# Computed band gap, density and volume per atom of crystals that contain oxygen

We calculated band gap, density and volume per atom for 11 crystals that contain oxygen. The method was r2SCAN, and the program was the unnamed code. No calculation was needed for the mean atomic mass. The formula gives it.

```
crystal   structure  mean atomic mass (u)  band gap (eV)  density (g/cm³)  volume per atom (Å³)
PbO       rock salt                111.60           0.31             10.4                  17.7
Ag3O          P-31m                 84.90           0.00              9.2                  15.3
Zr2O          Pn-3m                 66.15           0.00              5.8                  19.0
SrO       rock salt                 51.81           3.80              5.0                  17.2
CoPdO2         R-3m                 49.34           0.00              8.0                  10.2
Mo5SnO12       C2/m                 43.91           0.00              6.5                  11.2
Ga2O3          Cmcm                 37.49           2.32              6.8                   9.2
TiO2           I4/m                 26.62           2.09              3.7                  11.9
ZrSi3O8        Pmm2                 25.29           4.43              4.3                   9.7
TiSi3O8          Cm                 21.68           3.26              3.9                   9.3
SiO2          P2_13                 20.03           6.41              2.2                  14.9
```

Of all entries, Zr2O has the largest volume per atom (19.0 Å³). Ga2O3 has the smallest (9.2 Å³). On the whole, the mean atomic mass follows the volume per atom upward. SiO2 and Ga2O3 go against the tendency. The volume per atom is larger for SiO2, at 14.9 Å³ against 9.2 Å³. Its mean atomic mass is still lower, at 20.03 u against 37.49 u.